### Calculated effective electron mass, effective hole mass, minimum direct gap and mean nearest-neighbour distance for crystals that contain scandium

This table covers effective electron mass, effective hole mass, minimum direct gap and mean nearest-neighbour distance for 10 crystals that contain scandium. The numbers come from calculations. They were run in CP2K with LDA.

| crystal | structure | electron mass (mₑ) | hole mass (mₑ) | minimum direct gap (eV) | mean nearest-neighbour distance (Å) |
|---|---|---|---|---|---|
| ScBN2 | Pmn2_1 | 0.75 | 0.5 | 0.68 | 1.641 |
| ScPb2SbO6 | Imm2 | 0.35 | 0.7 | 2.81 | 2.060 |
| ScBSe3 | R-3c | 0.69 | 0.4 | 1.36 | 2.083 |
| ScInN2 | I-42d | 0.49 | 1.6 | 2.44 | 2.093 |
| Sc5InN6 | C2/m | 0.32 | 0.5 | 1.43 | 2.179 |
| YScIn2N4 | Cm | 0.17 | 0.5 | 1.38 | 2.265 |
| Y2ScInN4 | R-3m | 0.38 | 0.5 | 1.39 | 2.320 |
| Sc2Al2GaSb5 | Imm2 | 0.80 | 0.3 | 0.72 | 2.667 |
| ScBi2SbSe6 | R3m | 0.25 | 0.2 | 0.35 | 2.786 |
| ScGeBiTe4 | R3m | 0.43 | 0.2 | 0.66 | 2.911 |

There is no clear trend between the effective electron mass and the mean nearest-neighbour distance. High and low values are mixed.